Here we have 8 point defects in crystals that contain indium. For each one, the maximum shift of a host atom, defect formation energy and outward shift of the neighbours were calculated with PET-OMat-S in UPET 0.3.1.

| crystal | crystal structure | defect | max. shift of a host atom (Å) | defect formation energy (eV) | mean outward shift of neighbours (Å) |
|---|---|---|---|---|---|
| AlGa3InAs5 | R3m | Al-on-Ga antisite (site 2 of 3), cell of 30 atoms | 0.01 | -0.3 | -0.009 |
| In3Cu8Ag | R3m | In vacancy (next to 3 Ag, 12 Cu and 1 In), cell of 35 atoms | 0.45 | 1.6 | -0.055 |
| In3AsP2 | P3m1 | In-on-P antisite (site 2 of 2), cell of 24 atoms | 0.22 | 2.1 | 0.190 |
| AlInIr6 | P4/mmm | Ir-on-Al antisite, cell of 32 atoms | 0.05 | 0.8 | -0.013 |
| In4SbAsP2 | Amm2 | In-on-Sb antisite, cell of 32 atoms | 0.43 | 1.3 | 0.006 |
| In2Cu2SeS3 | C2 | Se-on-S antisite (site 1 of 2), cell of 32 atoms | 0.18 | 0.2 | 0.110 |
| Al6InSb7 | R3m | Sb vacancy (site 6 of 7), cell of 41 atoms | 0.85 | 3.1 | -0.236 |
| YAl6GaIn4N12 | P1 | Ga-on-In antisite (site 1 of 4), cell of 24 atoms | 0.16 | -0.9 | -0.146 |

Does the maximum shift of a host atom follow the outward shift of the neighbours? In this table, not in any clear way. The In-on-P antisite in In3AsP2 has the largest outward shift of the neighbours here, 0.190 Å. The Sb vacancy in Al6InSb7 has the smallest, -0.236 Å. Each defect is neutral. The energy is for atoms swapped with the pure elements.